Computed change in volume per atom and distance to the site's neighbours for a set of tantalum-doped crystals

For 10 tantalum-doped crystals, we report the change in volume per atom and distance to the site's neighbours as obtained from calculations with EAM, run in LAMMPS 22 Jul 2025.

| crystal | crystal structure | defect | change in volume (%) | mean distance to neighbours (Å) |
|---|---|---|---|---|
| Zr2Ni | I4/mcm | Ta-doped, cell of 24 atoms | -0.97 | 3.0879 |
| Ti | fcc | Ta-doped, cell of 27 atoms | -0.12 | 2.9267 |
| TiAg | P4/nmm | Ta-doped, cell of 32 atoms | -0.04 | 2.9119 |
| Au | bcc | Ta-doped, cell of 32 atoms | 0.59 | 2.8176 |
| W | bcc | Ta-doped, cell of 32 atoms | 0.33 | 2.7439 |
| WMo2 | I4/mmm | Ta-doped, cell of 27 atoms | 0.42 | 2.7408 |
| Mo | bcc | Ta-doped, cell of 32 atoms | 0.35 | 2.7332 |
| Cu | fcc | Ta-doped, cell of 27 atoms | 1.07 | 2.5881 |
| Ni | fcc | Ta-doped, cell of 27 atoms | 1.50 | 2.5297 |
| Fe | bcc | Ta-doped, cell of 32 atoms | 0.36 | 2.5223 |

Among the crystals listed, the largest distance to the site's neighbours belongs to Ta-doped Zr2Ni (3.0879 Å) and the smallest distance to the site's neighbours to Ta-doped Fe (2.5223 Å). The changes in volume per atom and distances to the site's neighbours in the table broadly move in opposite directions, so that a crystal with a larger change in volume per atom usually has a smaller distance to the site's neighbours. Set against Ta-doped Mo, Ta-doped Au breaks the pattern: with 0.59 % its change in volume per atom is larger than the 0.35 % of Ta-doped Mo, but with 2.8176 Å its distance to the site's neighbours is larger than the 2.7332 Å of Ta-doped Mo.